**Crystals that contain oxygen: effective hole mass and band gap**

What follows is a table of 11 crystals that contain oxygen together with their effective hole mass and band gap. The values are not measured but calculated, using LDA as implemented in GPAW 26.7.0. All structures had first been relaxed with PBEsol, and the present calculations were carried out on these relaxed structures. Unlike the other columns, the mean atomic mass requires no calculation of this kind, since it is fixed by the formula alone.

| crystal | mean atomic mass (u) | hole mass (mₑ) | band gap (eV) |
|---|---|---|---|
| CeO2 (fluorite) | 57 | 1.34 | 1.9 |
| Ta2SbAsO8 (P1) | 57 | 1.12 | 2.3 |
| ZnSnO2 (Cm) | 54 | 0.35 | 1.2 |
| BaGeO3 (R-3m) | 52 | 1.62 | 1.8 |
| NaReO4 (I4_1/amd) | 46 | 2.78 | 3.9 |
| SiGeSn2O8 (Pm) | 39 | 1.52 | 1.4 |
| SiGeSn2O8 (P3) | 39 | 2.92 | 2.7 |
| Mg2ZnCdO4 (P4mm) | 36 | 0.64 | 0.6 |
| SiGe2SnO8 (Pm) | 35 | 1.35 | 1.7 |
| Sc3InO6 (Cm) | 35 | 3.30 | 3.5 |
| KYTi2O6 (P4/mmm) | 32 | 1.38 | 1.6 |

The band gaps range from 0.6 eV for Mg2ZnCdO4 up to 3.9 eV for NaReO4. The band gap and the effective hole mass tend to go together: where the band gap is larger, the effective hole mass is mostly larger as well. The tendency does not hold everywhere. Compared with SiGeSn2O8 (Pm), Ta2SbAsO8 has the larger band gap (2.3 eV against 1.4 eV) but an effective hole mass that is smaller, 1.12 mₑ against 1.52 mₑ.